**Calculated surface energy and mean nearest-neighbour distance: films with (11-20) faces**

Let me start with what is in the table: 10 films with (11-20) faces and their surface energy and mean nearest-neighbour distance, each value from a SevenNet calculation with SevenNet-l3i5.

| crystal | crystal structure | film | surface energy (J/m²) | mean nearest-neighbour distance (Å) |
|---|---|---|---|---|
| Zr2InC(11-20) | P6_3/mmc | 5.0 Å | 1.572 | 2.43 |
| GaInCu2O4(11-20) | P-3m1 | 6.3 Å | 0.580 | 1.88 |
| AlBAs2(11-20) | R3m | 5.6 Å | 0.394 | 2.10 |
| WN(11-20) | WC type | 8.6 Å | 1.718 | 2.12 |
| TiNiSi4(11-20) | R-3m | 5.5 Å | 1.508 | 2.38 |
| FeNiCu(11-20) | P3m1 | 6.2 Å | 1.617 | 2.36 |
| GeSnSe2(11-20) | R3m | 8.2 Å | 0.163 | 2.66 |
| In5BiSb4(11-20) | R3m | 4.6 Å | 0.253 | 2.85 |
| InN(11-20) | wurtzite | 3.6 Å | 0.999 | 2.07 |
| Ga2CO(11-20) | R3m | 8.2 Å | 1.155 | 1.94 |

Of all the crystals here, WN(11-20) gives the highest surface energy, 1.718 J/m², and GeSnSe2(11-20) the lowest surface energy, 0.163 J/m². Sorting these crystals by surface energy tells us nothing clear about their mean nearest-neighbour distance.